# Minimum direct gap, formation energy and effective hole mass of crystals of space group Pc

The table below lists the minimum direct gap, formation energy and effective hole mass of 13 crystals of space group Pc, all calculated with PBEsol in GPAW.

| crystal | minimum direct gap (eV) | formation energy (eV/atom) | hole mass (mₑ) |
|---|---|---|---|
| MgZnSi2N4 | 4.01 | -1.065 | 1.1 |
| LuTaO4 | 3.53 | -3.237 | 2.4 |
| ZrSnO4 | 3.16 | -2.619 | 2.3 |
| Li2MgSnS4 | 2.48 | -1.066 | 0.7 |
| Li2ZnSnS4 | 2.19 | -0.916 | 0.7 |
| Li2AlGaTe4 | 1.82 | -0.620 | 0.4 |
| Na2AlGaTe4 | 1.70 | -0.581 | 0.4 |
| BaHg2Si2Se7 | 1.03 | -0.579 | 0.8 |
| Zn2GeSnN4 | 0.79 | -0.165 | 0.3 |
| HfTiS4 | 0.62 | -1.352 | 0.3 |
| HgPdP4 | 0.57 | -0.107 | 0.8 |
| AlGaAg2Te4 | 0.56 | -0.264 | 0.2 |
| AlGaCu2Te4 | 0.53 | -0.273 | 0.2 |

HgPdP4 has the highest formation energy here, -0.107 eV/atom, while LuTaO4 has the lowest formation energy, -3.237 eV/atom. On the whole, the formation energy goes down as the minimum direct gap goes up: where the minimum direct gap is larger, the formation energy tends to be lower. The tendency does not hold everywhere. Compare Li2AlGaTe4 and HfTiS4: the minimum direct gap is 1.82 eV for Li2AlGaTe4 and 0.62 eV for HfTiS4, while the formation energy is -0.620 eV/atom for Li2AlGaTe4 and -1.352 eV/atom for HfTiS4, so the formation energy of Li2AlGaTe4 is higher.